For 12 crystals of space group Amm2, I ran MACE-MPA-0+D3(BJ) calculations in MACE and collected the formation energy, mean nearest-neighbour distance and density in the table below. The mean atomic mass column needs no calculation, since it is fixed by the formula.

| crystal | formation energy (eV/atom) | mean nearest-neighbour distance (Å) | density (g/cm³) | mean atomic mass (u) |
|---|---|---|---|---|
| AlB5P2N4 | -0.4163 | 1.54 | 2.42 | 16.58 |
| ZnSiO3 | -2.3351 | 1.71 | 3.55 | 28.29 |
| NaGa2AgBr8 | -1.1193 | 2.44 | 3.71 | 75.79 |
| MgSiAs2O8 | -1.8445 | 1.74 | 3.97 | 27.52 |
| ZnGeO3 | -1.6960 | 1.82 | 4.25 | 37.20 |
| Ca2TaBiO6 | -2.6138 | 2.01 | 4.47 | 56.61 |
| ZnSnO3 | -1.4835 | 1.99 | 4.57 | 46.42 |
| CsLaZr2O6 | -3.3258 | 2.21 | 6.12 | 55.03 |
| NaLiTa2O6 | -2.8165 | 2.00 | 6.50 | 48.78 |
| BaZr2PbO6 | -3.0608 | 2.20 | 6.88 | 62.30 |
| Ba2TaBiO6 | -2.6759 | 2.16 | 7.51 | 76.06 |
| PbZrO3 | -2.6367 | 2.12 | 7.69 | 69.28 |

There is a tendency for the formation energy to be lower where the density is higher. An exception to this is PbZrO3 compared with CsLaZr2O6. Its density is higher (7.69 g/cm³ against 6.12 g/cm³), and still its formation energy (-2.6367 eV/atom) is higher than that of CsLaZr2O6 (-3.3258 eV/atom). The extremes of the density are PbZrO3 at 7.69 g/cm³ and AlB5P2N4 at 2.42 g/cm³.